Point defects in crystals that contain tungsten, distance to the site's neighbours and change in volume per atom

For 10 point defects in crystals that contain tungsten we now have distance to the site's neighbours and change in volume per atom, calculated at the PET-OMAD-S+D3(BJ) level in UPET 0.3.1. They are all in the table.

| crystal | crystal structure | defect | mean distance to neighbours (Å) | change in volume (%) |
|---|---|---|---|---|
| WSe2 | Pmn2_1 | 12.5% Sb | 2.801 | 1.329 |
| WS2 | P6_3/mmc | P-doped, cell of 24 atoms | 2.432 | −0.036 |
| WMo2Se6 | Cm | As-doped, cell of 27 atoms | 2.552 | −0.548 |
| WMo3S8 | P-6m2 | 12.5% Br | 2.613 | 2.161 |
| W4Te3Se5 | Cm | Cl-doped, cell of 24 atoms | 2.452 | −0.306 |
| W2TeSe3 | P3m1 | 16.7% Sb | 2.780 | 1.647 |
| WMoSe2S2 | P3m1 | N-doped, cell of 36 atoms | 2.003 | −0.814 |
| W2Se3S | P3m1 | 16.7% Br | 2.629 | 0.323 |
| WSeS | P3m1 | 8.33% As | 2.548 | −0.282 |
| WMoTe2Se2 | P-6m2 | P-doped, cell of 24 atoms | 2.446 | −1.117 |

The distance to the site's neighbours of WSe2 with 12.5% Sb is largest in the table at 2.801 Å, while that of N-doped WMoSe2S2 is smallest at 2.003 Å. There is a general tendency for a larger distance to the site's neighbours to come with a larger change in volume per atom. As-doped WMo2Se6 and P-doped WS2 don't fit this. The distance to the site's neighbours of As-doped WMo2Se6 is larger (2.552 Å vs. 2.432 Å), but its change in volume per atom of −0.548 % is smaller than the −0.036 % of P-doped WS2. Same story for WSe2 with 12.5% Sb versus WMo3S8 with 12.5% Br. The distance to the site's neighbours of WSe2 with 12.5% Sb is larger, 2.801 Å compared with 2.613 Å, but its change in volume per atom is smaller, at 1.329 % against 2.161 % for WMo3S8 with 12.5% Br. The distance to the site's neighbours of WMo3S8 with 12.5% Br (2.613 Å) is almost that of W2Se3S with 16.7% Br (2.629 Å), while the change in volume per atom is 2.161 % for WMo3S8 with 12.5% Br and 0.323 % for W2Se3S with 16.7% Br.